Films with (10-10) faces, with work function and density of states near the Fermi level

Each of the 10 films with (10-10) faces in this table has its work function and density of states near the Fermi level given, calculated with PBE in Quantum ESPRESSO.

```
crystal         crystal structure                     film  work function (eV)  DOS within 0.2 eV of the Fermi level (states/eV per atom)
CuAuSb2(10-10)              P-3m1                    3.8 Å               4.060                                                      0.253
Hf2CrN3(10-10)              P-3m1                    5.5 Å               3.514                                                      0.359
LiAg(10-10)             NiAs type                   10.2 Å               3.381                                                      0.361
TiAlC2(10-10)                R-3m                    5.3 Å               3.842                                                      0.400
FeBC(10-10)                P6_3mc                    9.4 Å               4.188                                                      0.461
Ti2O(10-10)             CdI2 type                   15.5 Å               3.632                                                      0.939
Ti9Mo2(10-10)                   –  14 Å, Mo at the surface               4.264                                                      1.307
RhBi(10-10)             NiAs type                    3.6 Å               4.522                                                      1.500
NiPt(10-10)                  R-3m                    6.3 Å               5.317                                                      1.741
Ni(10-10)                     hcp                    8.6 Å               4.961                                                      1.873
```

Crystals with a larger work function mostly have a higher density of states near the Fermi level too. CuAuSb2(10-10) and LiAg(10-10) go against this. CuAuSb2(10-10) has the larger work function, 4.060 eV to 3.381 eV, while its density of states near the Fermi level of 0.253 states/eV per atom is lower than the 0.361 states/eV per atom of LiAg(10-10).

Same work function within a small margin, 4.188 eV for FeBC(10-10) and 4.264 eV for Ti9Mo2(10-10), but a clear gap in density of states near the Fermi level: 0.461 states/eV per atom and 1.307 states/eV per atom. The density of states near the Fermi level ranges from 0.253 states/eV per atom for CuAuSb2(10-10) up to 1.873 states/eV per atom for Ni(10-10).